## Calculated surface energy, electron affinity and band gap of films with (010) faces that contain phosphorus

The surface energy, electron affinity and band gap of 13 films with (010) faces that contain phosphorus are collected here. Each value is the result of a calculation with PBEsol in Quantum ESPRESSO.

```
crystal             crystal structure    film  surface energy (J/m²)  electron affinity (eV)  band gap (eV)
Al3Ga3Sb2As3P(010)                 Cm   6.1 Å                    0.7                   4.947           0.21
Al2GaAs2P(010)                   Imm2   5.9 Å                    0.9                   4.984           0.36
AlBPN(010)                         Cm   7.7 Å                    0.8                   4.159           0.37
AlGa2In2P5(010)                    Cm   5.9 Å                    0.8                   4.920           0.49
GaInAsP(010)                       Pm   6.1 Å                    0.7                   4.628           0.60
Ga2In2As3P(010)                    Cm  10.3 Å                    0.6                   4.199           0.78
In3SbAsP(010)                      Cm   8.7 Å                    0.5                   3.933           0.97
Ga5As3P2(010)                      Cm   7.9 Å                    0.7                   4.128           0.98
AlGaIn3P5(010)                   Imm2   8.1 Å                    0.8                   4.170           1.10
Ga3InP4(010)                       Cm   7.8 Å                    0.8                   4.157           1.18
Ga3SbAsP(010)                      Cm   4.1 Å                    0.5                   3.761           1.41
Ga3AsPN(010)                       Cm   7.3 Å                    0.7                   3.862           1.51
AlGa2AsP2(010)                   Imm2   3.9 Å                    0.7                   3.671           1.82
```

There is a broad trend in the table. A larger electron affinity tends to go with a smaller band gap, though not in every case. Compare GaInAsP(010) with AlBPN(010). With 4.628 eV against 4.159 eV, GaInAsP(010) has the larger electron affinity. Its band gap, however, is larger, at 0.60 eV against 0.37 eV. AlGaIn3P5(010) and In3SbAsP(010) also go against the tendency. AlGaIn3P5(010) has the larger electron affinity (4.170 eV against 3.933 eV), yet its band gap is larger than that of In3SbAsP(010): 1.10 eV against 0.97 eV. The electron affinity alone does not settle the band gap. AlBPN(010) and Ga3InP4(010) are close in electron affinity (4.159 eV, 4.157 eV) yet differ clearly in band gap (0.37 eV, 1.18 eV).